### Crystals that contain lanthanum compared by density, formation energy and mean nearest-neighbour distance

The table below gives the density, formation energy and mean nearest-neighbour distance of 6 crystals that contain lanthanum, calculated with SevenNet-0 in SevenNet 0.13.0. The mean atomic mass in the table is not a calculated result. It follows directly from the chemical formula.

| crystal | structure | density (g/cm³) | mean atomic mass (u) | formation energy (eV/atom) | mean nearest-neighbour distance (Å) |
|---|---|---|---|---|---|
| LaGaO3 | I4/mcm | 7.1 | 51 | −2.701 | 2.0917 |
| Ba3LaTa3O12 | R3m | 7.8 | 68 | −3.088 | 2.1104 |
| LaYSc2O6 | P-3m1 | 4.7 | 41 | −3.537 | 2.1291 |
| La3Ti2N3O4 | I-4m2 | 6.3 | 52 | −2.545 | 2.1549 |
| LaPb2BiO6 | P4/mmm | 8.1 | 86 | −1.387 | 2.3511 |
| LaZnNiSi | Cmmm | 6.3 | 73 | −0.598 | 2.5422 |

If we sort the table by mean nearest-neighbour distance, LaZnNiSi comes out on top with 2.5422 Å and LaGaO3 at the bottom with 2.0917 Å. As a rule, the crystals with a larger mean nearest-neighbour distance also have a higher formation energy, though the rule is not strict. LaYSc2O6 and LaGaO3 run against this: LaYSc2O6 has the larger mean nearest-neighbour distance (2.1291 Å against 2.0917 Å), yet its formation energy is lower (−3.537 eV/atom against −2.701 eV/atom).